## Calculated maximum atomic spin moment and gap between filled and empty levels for point defects in crystals that contain oxygen

We consider 11 point defects in crystals that contain oxygen. Their maximum atomic spin moment and gap between filled and empty levels were calculated with GPAW 26.7.0 at the HSE06@PBE level and are listed below. Before the present calculations, all structures were relaxed with PBEsol.

```
crystal  crystal structure                                                            defect  max. spin moment of an atom (μB)  gap between filled and empty levels (eV)
SnC3O8                  C2                                        Ga-doped, cell of 24 atoms                              0.22                                       1.1
SnSiO4             P-42_1m                                                           6.25% N                              0.26                                       1.8
ZrO2              P4_2/nmc                                      Zr vacancy, cell of 47 atoms                              0.38                                       1.5
LuAl3O6                 R3                                        Ge-doped, cell of 40 atoms                              0.25                                       1.4
LaTa3O9               C2/m                                         N-doped, cell of 26 atoms                              0.24                                       1.5
Si3GeO8               C2/m                                                           12.5% N                              0.30                                       2.6
LaYO3                P-3m1                                                           5.56% N                              0.22                                       1.6
LiNbO3                 R-3                                        Pb-doped, cell of 40 atoms                              0.33                                       0.8
SnO2                rutile  P-doped, +2% biaxial strain in the (001) plane, cell of 24 atoms                              0.28                                       1.0
SiO2                P3_121                                                           5.56% N                              0.28                                       2.9
Al3InO6                 R3                                                           16.7% N                              0.27                                       1.7
```

The gap between filled and empty levels ranges from 0.8 eV for Pb-doped LiNbO3 to 2.9 eV for SiO2 with 5.56% N. Knowing the maximum atomic spin moment of a crystal in this table does not allow a reliable estimate of its gap between filled and empty levels. Averaged over the 3 crystals that contain silicon, the gap between filled and empty levels is 2.4 eV. For the remaining crystals the mean is 1.3 eV.